### A survey of crystals of space group Pm that contain nitrogen: computed formation energy and lattice parameter a

Gathered in the table are 6 crystals of space group Pm that contain nitrogen, together with their formation energy and lattice parameter a as calculated with ABINIT using PBEsol.

| crystal | formation energy (eV/atom) | a (Å) |
|---|---|---|
| K2PNO6 | -1.56 | 4.536 |
| GaAl3N4 | -1.29 | 5.053 |
| ScAl2InN4 | -1.15 | 5.138 |
| Al2GaInN4 | -0.85 | 5.260 |
| Al2GaBP2N2 | -0.58 | 5.360 |
| AlGa2BP2N2 | -0.42 | 5.555 |

Every crystal occupies the same position in the ranking by formation energy as in the ranking by lattice parameter a. Of the crystals in the table, AlGa2BP2N2 has the largest lattice parameter a, at 5.555 Å, while K2PNO6 has the smallest, at 4.536 Å.